### Crystals that contain silver compared by degree of spin polarisation near the Fermi level, density of states near the Fermi level and net spin moment per atom

We use VASP to calculate, with r2SCAN, the degree of spin polarisation near the Fermi level, density of states near the Fermi level and net spin moment per atom of 12 crystals that contain silver. The table collects the results. PBE supplies the relaxed structures on which these calculations rest.

```
crystal     structure  degree of spin polarisation (%)  DOS within 0.2 eV of the Fermi level (states/eV per atom)  net moment per atom (μB)
MnAl2Ag        P4/mmm                              0.6                                                       0.36                     0.684
Cd3CoAgRu3       P4mm                             19.2                                                       0.66                     0.631
Co2Cu4Ag         C2/m                             52.5                                                       0.54                     0.535
FeAgSO            R3m                             12.6                                                       0.69                     0.947
PrAg2Si2       I4/mmm                             43.1                                                       0.46                     0.460
Ga2Fe3Ag3        Pmmm                             53.4                                                       0.67                     1.025
AlNi2Ag          P3m1                             41.6                                                       0.62                     0.271
FeAg             R-3m                             67.0                                                       0.79                     1.491
TiCoNiAg         P4mm                             18.1                                                       0.42                     0.111
Co2Cu2Ag          R3m                             50.5                                                       0.55                     0.741
Co3Ag          I4/mmm                             65.8                                                       0.71                     1.442
Cd3CoAgAu3       P4mm                              8.2                                                       0.29                     0.238
```

We find the highest density of states near the Fermi level for FeAg, at 0.79 states/eV per atom, and the lowest density of states near the Fermi level for Cd3CoAgAu3, at 0.29 states/eV per atom. Crystals with a higher density of states near the Fermi level mostly have a larger net spin moment per atom as well. AlNi2Ag and MnAl2Ag break the tendency. The density of states near the Fermi level is higher for AlNi2Ag (0.62 states/eV per atom, against 0.36 states/eV per atom), while the net spin moment per atom is smaller for AlNi2Ag (0.271 μB, against 0.684 μB). Another exception appears when we compare Cd3CoAgRu3 with Co2Cu2Ag. Although Cd3CoAgRu3 shows the higher density of states near the Fermi level (0.66 states/eV per atom against 0.55 states/eV per atom for Co2Cu2Ag), its net spin moment per atom is smaller, with 0.631 μB against 0.741 μB. The mean density of states near the Fermi level comes to 0.72 states/eV per atom for the 3 crystals that contain iron, against 0.51 states/eV per atom for the rest.